Table of minimum direct gap, electron affinity and ionisation energy for films with (001) faces

This page lists the minimum direct gap, electron affinity and ionisation energy of 8 films with (001) faces. I calculated all values with PBE in the unnamed code.

```
crystal,crystal structure,film,minimum direct gap (eV),electron affinity (eV),ionisation energy (eV)
YSc2N3(001),Cmcm,7.0 Å,0.52,2.8,3.3
Si(001),Ia-3,"6.7 Å, H-capped",1.14,3.7,4.4
Mg2ZnO3(001),Immm,18.2 Å,1.49,2.9,4.4
BiSeCl(001),Pnma,15.6 Å,1.73,4.4,6.0
TiO2(001),I4_1/amd,19.4 Å,1.77,4.8,6.2
SiO2(001),–,"8 Å, Si at the surface",2.43,4.4,6.8
MoPbO4(001),I4_1/a,9.2 Å,2.79,4.4,7.1
PbSeO3(001),P2_1/m,6.4 Å,3.84,2.3,6.0
```

Crystals with a higher ionisation energy mostly have a larger minimum direct gap as well, though not in every case. SiO2(001) does not fit the trend. Compared with PbSeO3(001), its ionisation energy is higher (6.8 eV against 6.0 eV), while its minimum direct gap is smaller (2.43 eV against 3.84 eV). The largest minimum direct gap in the table belongs to PbSeO3(001) (3.84 eV), the smallest to YSc2N3(001) (0.52 eV). Mean minimum direct gap: 2.46 eV for the 5 crystals that contain oxygen, 1.13 eV for all others.